The outward shift of the neighbours, defect formation energy and maximum shift of a host atom below were calculated for 13 point defects in crystals that contain germanium with PBEsol, using Quantum ESPRESSO 7.5.

| crystal | crystal structure | defect | mean outward shift of neighbours (Å) | defect formation energy (eV) | max. shift of a host atom (Å) |
|---|---|---|---|---|---|
| Nb3Ge | Pm-3n | Nb vacancy, cell of 31 atoms | 0.00 | 1.974 | 0.20 |
| Ru4Si3Ge | R3 | Ru vacancy (next to 1 Ge, 6 Ru and 6 Si), cell of 31 atoms | −0.06 | 1.566 | 0.19 |
| WMo2Ge6 | C2/m | W-on-Ge antisite (next to 5 Ge, 3 Mo and 2 W), cell of 27 atoms | −0.02 | 2.449 | 0.09 |
| Si8GeC7 | Cm | C vacancy (site 1 of 7), cell of 31 atoms | −0.07 | 2.594 | 0.33 |
| Y2SiGeO7 | Cm | O vacancy (site 4 of 5), cell of 32 atoms | −0.29 | 4.080 | 0.29 |
| TiHg4GeSe8 | C2 | Se vacancy (site 3 of 4), cell of 27 atoms | −0.63 | 1.628 | 1.00 |
| GeC3 | P-4m2 | Ge vacancy, cell of 31 atoms | −0.24 | 4.598 | 0.43 |
| SrCu2Ge2 | I4/mmm | Cu vacancy, cell of 24 atoms | −0.04 | 0.950 | 0.10 |
| Si2Ge3Sn | Cm | Sn-on-Si antisite (next to 2 Ge, 1 Si and 1 Sn), cell of 36 atoms | 0.16 | 0.229 | 0.17 |
| GeSnO4 | Cmmm | Ge vacancy, cell of 23 atoms | 0.14 | 11.628 | 0.24 |
| Si3Ge | R-3m | Si-on-Ge antisite, cell of 32 atoms | −0.08 | 2.484 | 0.10 |
| SiGe7 | P3m1 | Si vacancy, cell of 31 atoms | −0.24 | 2.285 | 0.59 |
| SiGeO4 | Pc | O vacancy (site 4 of 4), cell of 23 atoms | −0.29 | 3.987 | 0.45 |

At 0.16 Å, the outward shift of the neighbours of the Sn-on-Si antisite in Si2Ge3Sn is the largest in the table. At −0.63 Å, that of the Se vacancy in TiHg4GeSe8 is the smallest. Where the maximum shift of a host atom is larger, the outward shift of the neighbours is usually smaller. Not all crystals follow this. The Ge vacancy in GeSnO4 has a larger maximum shift of a host atom than the Si-on-Ge antisite in Si3Ge (0.24 Å against 0.10 Å) but a larger outward shift of the neighbours (0.14 Å against −0.08 Å).

Defect energies are for neutral defects, with atoms exchanged with the pure elements.